### Calculated density, maximum zone-centre phonon frequency without LO shift and minimum optical phonon frequency for crystals that contain oxygen

Table of density, maximum zone-centre phonon frequency without LO shift and minimum optical phonon frequency for 11 crystals that contain oxygen. The calculations were done in MACE 0.3.16 with MACE-MPA-0.

| crystal | structure | density (g/cm³) | max. phonon at Γ, no LO shift (cm⁻¹) | min. optical phonon at Γ (cm⁻¹) |
|---|---|---|---|---|
| MgSc4ZnO8 | F-43m | 3.85 | 588.4 | 115 |
| LiAg3Rh2O6 | C2/m | 6.80 | 525.0 | 81 |
| MgSn5O6 | Cm | 5.27 | 510.5 | 43 |
| Lu4NbAlO10 | Cc | 7.14 | 842.8 | 37 |
| NbIn2SbO8 | Cm | 5.36 | 874.7 | -58 |
| ZrHfSn2O6 | Pmm2 | 6.69 | 660.5 | -93 |
| KLaZr2O6 | I-42m | 5.32 | 724.5 | -110 |
| MoTe2O9 | P-3m1 | 4.88 | 890.5 | -140 |
| HfTiPb3O7 | I4mm | 9.02 | 660.4 | -164 |
| La2InRuO6 | I4/m | 7.29 | 629.8 | -166 |
| BaNb6O16 | Amm2 | 4.96 | 830.3 | -267 |

The density of HfTiPb3O7 is highest in the table at 9.02 g/cm³, while that of MgSc4ZnO8 is lowest at 3.85 g/cm³. In this table, density and minimum optical phonon frequency don't show any clear relation. A close match in density doesn't mean a close minimum optical phonon frequency. Compare LiAg3Rh2O6 (6.80 g/cm³, 81 cm⁻¹) with ZrHfSn2O6 (6.69 g/cm³, -93 cm⁻¹).

In the phonon table below, any negative frequency is an imaginary frequency. Where one shows up, the structure isn't stable as it is. Whether all of these crystals can be made is not something these calculations tell us, and some of them exist only on paper.